**Table of formation energy and effective electron mass for crystals of four elements**

This section reports formation energy and effective electron mass of 11 crystals of four elements, computed with rSCAN in VASP. Mean atomic masses in the table are derived from the formulae, not from the calculations.

| crystal | structure | formation energy (eV/atom) | mean atomic mass (u) | electron mass (mₑ) |
|---|---|---|---|---|
| Al2GaInSb4 | R3m | -0.24 | 90.7 | 0.05 |
| ZnCdSeS | P3m1 | -0.81 | 72.2 | 0.14 |
| Mg4Te2SeS | Pm | -1.28 | 57.9 | 0.23 |
| ZrHfSe2O2 | Pmm2 | -2.48 | 76.6 | 0.28 |
| B6Sb3AsP2 | P31m | 0.13 | 47.3 | 0.34 |
| Na2AlGaO4 | C2/m | -2.47 | 25.8 | 0.37 |
| Ag6AsPS6 | R3 | -0.17 | 67.5 | 0.48 |
| BaSrZr2O6 | R3m | -3.63 | 50.3 | 0.53 |
| BaZrGa2O6 | P4/mmm | -2.51 | 46.4 | 0.68 |
| Li2MgC2O6 | R-3 | -2.14 | 14.4 | 1.82 |
| ScTa2AlO8 | P2 | -3.37 | 46.8 | 1.83 |

In general, the mean atomic mass is lower where the effective electron mass is larger. The relation is a tendency, not a rule. A counterexample is Ag6AsPS6 against B6Sb3AsP2: its effective electron mass is larger (0.48 mₑ against 0.34 mₑ), but its mean atomic mass of 67.5 u is higher than the 47.3 u of B6Sb3AsP2. Another case: with effective electron mass values of 0.53 mₑ for BaSrZr2O6 and 0.37 mₑ for Na2AlGaO4, BaSrZr2O6 has the larger effective electron mass, while its mean atomic mass of 50.3 u is higher than the value of 25.8 u found for Na2AlGaO4.